### Calculated band gaps for crystals of three elements

Here we list band gaps for 7 crystals of three elements. The calculations used G0W0@PBEsol and were run in VASP 6.6.1. The structures used here come from an earlier relaxation with rVV10. The column for mean atomic mass is taken from the formula. No calculation was needed for it.

| crystal | structure | mean atomic mass (u) | band gap (eV) |
|---|---|---|---|
| Ge2Sb2Te5 | P-3m1 | 114 | 0.5 |
| Ge2SeS | Pmc2_1 | 64 | 1.4 |
| Sn2SeS | Pmc2_1 | 87 | 1.0 |
| PTeS2 | P1 | 56 | 1.7 |
| GeSnSe2 | Pmn2_1 | 87 | 0.8 |
| GePbSe2 | Pmc2_1 | 109 | 0.8 |
| Ge4Se3S | Pm | 70 | 1.3 |

Among these crystals, the band gap of PTeS2 is largest, at 1.7 eV. The band gap of Ge2Sb2Te5 is smallest, at 0.5 eV. In most cases, the mean atomic mass is lower where the band gap is larger. This is a tendency, not a rule. For the 4 crystals that contain sulfur, the band gap averages 1.4 eV. For the remaining crystals it averages 0.7 eV.